For 11 crystals of space group P3m1 that contain nitrogen the Debye temperature, Young's modulus and elastic constant C11 were computed with MACE-MPA-0, using MACE, and the results are listed below.

| crystal | elastic Debye temperature (K) | Young's modulus (GPa) | C11 (GPa) |
|---|---|---|---|
| In6Sb2P3N | 186.6 | 40.6 | 75.8 |
| Ga6Sb2P3N | 241.2 | 53.5 | 79.3 |
| TaNb5N6 | 336.0 | 120.3 | 272.2 |
| ScAlN2 | 601.6 | 155.2 | 266.5 |
| HfWN | 272.4 | 158.4 | 329.6 |
| Zr3Al2MoN2 | 455.1 | 180.6 | 215.0 |
| TiCrMoN3 | 488.8 | 181.3 | 371.3 |
| NbSiN2 | 639.4 | 265.9 | 403.0 |
| TiVMoN3 | 614.0 | 276.3 | 424.8 |
| ZrTaCN | 554.1 | 387.2 | 525.9 |
| WMo7N8 | 679.9 | 500.7 | 554.7 |

Looking at the Debye temperature, the range runs from 186.6 K for In6Sb2P3N up to 679.9 K for WMo7N8. In most cases, a crystal whose Debye temperature is higher also has a Young's modulus that is higher.

The trend does not hold everywhere. ScAlN2 has a higher Debye temperature than Zr3Al2MoN2 (601.6 K vs. 455.1 K), and still its Young's modulus (155.2 GPa) is lower than that of Zr3Al2MoN2 (180.6 GPa). Another exception shows up when NbSiN2 is compared with ZrTaCN. The Debye temperature of NbSiN2 is higher, 639.4 K against 554.1 K, yet its Young's modulus is lower: 265.9 GPa for NbSiN2 and 387.2 GPa for ZrTaCN. If you take only the 4 crystals that contain molybdenum, their mean Debye temperature is 559.5 K. For the others it is 404.5 K.